Density of states near the Fermi level, mean nearest-neighbour distance and formation energy across crystals of four elements

We calculated density of states near the Fermi level, mean nearest-neighbour distance and formation energy for 17 crystals of four elements with PBE, using VASP. The table gives the results. Mean atomic masses follow from the chemical formulas and are not results of the calculations.

```
crystal	mean atomic mass (u)	DOS within 0.2 eV of the Fermi level (states/eV per atom)	mean nearest-neighbour distance (Å)	formation energy (eV/atom)
Si3GeSnC3 (Pmm2)	39.0	0.16	2.0285	0.167
Hg5Te2SeS2 (I4mm)	140.1	0.49	2.7992	0.036
TmMn2B2C (I4/mmm)	52.1	1.53	1.8861	-0.274
TaNb3Sb2As2 (Cm)	106.6	0.25	2.6704	-0.373
HfTa3Si3Ge (Pm)	109.8	0.54	2.5518	-0.407
ZrTa2Si4Ge2 (C2)	79.0	0.23	2.6483	-0.427
ZrTiSi2Ge2 (C2)	56.8	0.36	2.6553	-0.476
SrGaNi2Si (I4mm)	60.6	0.61	2.5114	-0.485
TaNbVSi6 (P2)	54.8	0.43	2.5339	-0.488
BaNi2AsP (P4mm)	72.1	0.79	2.5207	-0.638
Ti4ZnSiC2 (P-6m2)	38.6	0.50	2.2785	-0.711
Ta2NbMoP4 (Pm)	84.3	0.33	2.4809	-0.785
Na2CuSbO4 (P-6m2)	36.9	0.24	2.0758	-1.078
HfTiWN3 (P3m1)	75.4	0.48	2.1764	-1.094
K2HgSnBr6 (P4/mmm)	87.7	0.10	3.0406	-1.113
SrRuNO2 (P4/mmm)	46.9	0.59	2.1188	-1.196
TiTaPb2O6 (Pmm2)	73.9	0.31	2.1432	-2.217
```

Where the mean nearest-neighbour distance is larger, the mean atomic mass is mostly higher as well. ZrTiSi2Ge2 departs from this. Its mean nearest-neighbour distance is larger than that of Ta2NbMoP4 (2.6553 Å against 2.4809 Å), yet its mean atomic mass is lower (56.8 u against 84.3 u).